### Calculated volume per atom, effective electron mass and minimum direct gap of crystals that contain lead

For 7 crystals that contain lead, the volume per atom, effective electron mass and minimum direct gap were determined by calculation. The method was r2SCAN and the code was VASP.

```
crystal                    volume per atom (Å³)  electron mass (mₑ)  minimum direct gap (eV)
CaSn2PbO6 (Pmm2)                           13.5               0.276                      3.1
ZrSnPb2O6 (P4/mmm)                         13.9               0.298                      3.0
Ca2PbO4 (Pbam)                             13.9               0.392                      2.2
NaPbI3 (cubic perovskite)                  50.4               0.177                      1.7
ZnHgPbSe3 (P3m1)                           30.0               0.148                      1.1
Pb2SbCl (P3m1)                             36.8               0.355                      0.9
PdPbS2 (Imma)                              22.4               0.333                      0.5
```

The minimum direct gap and the volume per atom broadly move in opposite directions: where the former is larger, the latter is usually smaller. NaPbI3 and PdPbS2 run counter to this tendency. The minimum direct gap of NaPbI3 (1.7 eV) exceeds that of PdPbS2 (0.5 eV), whereas the volume per atom of NaPbI3 (50.4 Å³) is larger than that of PdPbS2 (22.4 Å³).

Values of the minimum direct gap range from 0.5 eV for PdPbS2 to 3.1 eV for CaSn2PbO6. Among the 3 crystals that contain oxygen, the mean minimum direct gap is 2.8 eV. The remaining crystals have a mean of 1.1 eV.